# Crystals of space group P-3m1 that contain nitrogen: lattice parameter a, band gap and density

Below are lattice parameter a, band gap and density of 7 crystals of space group P-3m1 that contain nitrogen. All values were calculated with vdW-DF-C09 using SIESTA 5.4.2.

```
crystal  a (Å)  band gap (eV)  density (g/cm³)
Ca2HN     3.46           1.73             2.50
Sc2GaN3   3.14           0.77             5.22
ZrAlN2    3.00           0.00             5.78
AlMoN2    2.84           0.00             6.78
Hf2CN4    3.50           2.43             8.28
AlWN2     2.83           0.00            10.65
W3Mo5N8   2.84           0.00            11.88
```

As a rule, the entries with larger band gaps also show larger lattice parameters a. 3 entries contain aluminium. Their lattice parameter a averages 2.89 Å, compared with 3.23 Å for the others. Hf2CN4 has the largest lattice parameter a in the table, 3.50 Å, and AlWN2 the smallest, 2.83 Å.